We calculated the band gap and effective electron mass of 7 crystals of three elements. The calculations used LDA and were run in GPAW. The structures used here were relaxed with PBE before these calculations were made. The mean atomic mass is not a result of the calculations. It follows from the formula.

| crystal | band gap (eV) | electron mass (mₑ) | mean atomic mass (u) |
|---|---|---|---|
| Pb2SeS (Imma) | 0.320 | 0.155 | 131.36 |
| AlBi3O6 (R3) | 2.231 | 1.529 | 74.99 |
| Mg2TeS (P-4m2) | 1.494 | 0.225 | 52.07 |
| AlCuS2 (I-42d) | 1.464 | 0.189 | 38.66 |
| SnSiO4 (P2_1) | 2.409 | 0.579 | 35.13 |
| Si5GeC6 (P3m1) | 1.667 | 0.455 | 23.76 |
| B2PN (P3m1) | 0.331 | 0.413 | 16.65 |

The band gap ranges from 0.320 eV for Pb2SeS to 2.409 eV for SnSiO4. In general, a larger effective electron mass goes with a larger band gap. AlBi3O6 and SnSiO4 break the tendency. With 1.529 mₑ, AlBi3O6 has a larger effective electron mass than SnSiO4, which has 0.579 mₑ. Yet the band gap of AlBi3O6, 2.231 eV, is smaller than that of SnSiO4, 2.409 eV.